## Table of ionisation energy, electron affinity and minimum direct gap for films with (110) faces

I ran HSE06 calculations in VASP for 12 films with (110) faces. The table gives their ionisation energy, electron affinity and minimum direct gap. The crystal structures had been relaxed beforehand with PBE, a different method from the one used here.

```
crystal,crystal structure,film,ionisation energy (eV),electron affinity (eV),minimum direct gap (eV)
BP(110),zinc blende,8.0 Å,6.2,4.77,2.03
InSb(110),zinc blende,11.7 Å,4.9,3.83,1.08
Ge(110),diamond,"18.3 Å, H-capped",4.7,3.74,1.05
Ga2BiSb(110),I-42d,4.5 Å,5.0,3.62,1.71
MgSnPb4S6(110),P2/m,7.2 Å,5.5,3.46,2.14
Si(110),diamond,"9.7 Å, H-capped",5.1,3.39,1.74
ZnTe(110),zinc blende,10.9 Å,5.7,3.22,2.50
YScN2(110),P4/mmm,11.8 Å,3.8,2.70,1.07
SiO2(110),C222_1,4.4 Å,9.7,2.40,7.27
MgO(110),–,"10 Å, Mg at the surface",5.7,2.31,3.43
SiCO4(110),C222_1,4.5 Å,10.0,1.65,8.46
CsI(110),CsCl type,16.5 Å,5.6,1.36,4.28
```

The ionisation energy ranges from 3.8 eV for YScN2(110) to 10.0 eV for SiCO4(110). Crystals with a higher ionisation energy mostly have a larger minimum direct gap as well. It is a tendency, not a strict rule. Compare BP(110) with CsI(110). BP(110) has the higher ionisation energy of the two, 6.2 eV against 5.6 eV. Its minimum direct gap is still smaller, 2.03 eV against 4.28 eV. Split the table by whether the crystals contain oxygen. The 3 that do average 8.5 eV in ionisation energy, the others 5.2 eV.